Effective hole mass and band gap for crystals that contain tin

For 13 crystals that contain tin I ran LDA calculations in SIESTA. The table gives the resulting effective hole mass and band gap. The mean atomic mass column comes straight from the formula.

| crystal | hole mass (mₑ) | mean atomic mass (u) | band gap (eV) |
|---|---|---|---|
| Si6GeSnO16 (C2/m) | 1.3 | 26 | 3.4 |
| Zr3Si4SnS2O14 (Pm) | 1.4 | 33 | 1.5 |
| K8SiSn3O12 (Pm) | 3.4 | 37 | 2.4 |
| MgSnO3 (R32) | 2.0 | 38 | 2.2 |
| SnF4 (C2/c) | 1.3 | 39 | 2.3 |
| SiSn3O8 (Cmmm) | 1.5 | 43 | 1.0 |
| ZnSnO3 (R32) | 1.6 | 46 | 1.1 |
| ZrHfSn2O8 (I-4) | 1.8 | 53 | 3.0 |
| SiSn3S8 (R-3m) | 0.7 | 53 | 0.6 |
| Sn5PbO8 (P-1) | 1.0 | 66 | 1.2 |
| TiSnPb2O6 (I4mm) | 0.6 | 68 | 2.5 |
| GeSn6C5 (P31m) | 0.2 | 70 | 0.3 |
| ScSnSe2I (I-4m2) | 0.2 | 90 | 0.5 |

Where the effective hole mass is larger, the mean atomic mass is mostly lower. One exception: ZrHfSn2O8 has a larger effective hole mass than Si6GeSnO16, 1.8 mₑ against 1.3 mₑ, but its mean atomic mass is higher, 53 u against 26 u. Crystals that contain oxygen (9 of them) show a mean effective hole mass of 1.6 mₑ. The others show 0.6 mₑ.